For 12 crystals of two elements, the transverse speed of sound and density were calculated with PBEsol+D3(BJ) in SIESTA 5.4.2. The values are collected in the following table. Unlike the other columns, the mean atomic mass is obtained from the formula rather than from the calculations.

<table>
<tr><th>crystal</th><th>structure</th><th>transverse speed of sound (km/s)</th><th>density (g/cm³)</th><th>mean atomic mass (u)</th></tr>
<tr><td>HgTe</td><td>wurtzite</td><td>1.148</td><td>8.07</td><td>164.09</td></tr>
<tr><td>HgTe</td><td>zinc blende</td><td>1.301</td><td>7.94</td><td>164.09</td></tr>
<tr><td>HgS</td><td>zinc blende</td><td>1.295</td><td>7.66</td><td>116.33</td></tr>
<tr><td>GaN</td><td>wurtzite</td><td>4.053</td><td>6.14</td><td>41.87</td></tr>
<tr><td>CdSe</td><td>zinc blende</td><td>1.462</td><td>5.88</td><td>95.69</td></tr>
<tr><td>GaAs</td><td>Pa-3</td><td>2.783</td><td>5.84</td><td>72.32</td></tr>
<tr><td>InSb</td><td>zinc blende</td><td>1.925</td><td>5.78</td><td>118.29</td></tr>
<tr><td>CuCl</td><td>rock salt</td><td>1.459</td><td>5.42</td><td>49.50</td></tr>
<tr><td>NaBr</td><td>rock salt</td><td>2.066</td><td>3.48</td><td>51.45</td></tr>
<tr><td>SiC</td><td>P6_3mc</td><td>7.608</td><td>3.23</td><td>20.05</td></tr>
<tr><td>SiC</td><td>zinc blende</td><td>7.643</td><td>3.23</td><td>20.05</td></tr>
<tr><td>SiC</td><td>wurtzite</td><td>7.577</td><td>3.23</td><td>20.05</td></tr>
</table>

The transverse speed of sound and the mean atomic mass tend to move in opposite directions: where the transverse speed of sound is higher, the mean atomic mass is mostly lower. One counterexample is GaAs, whose transverse speed of sound of 2.783 km/s is higher than that of CuCl (1.459 km/s). Its mean atomic mass of 72.32 u is nevertheless higher than the 49.50 u found for CuCl.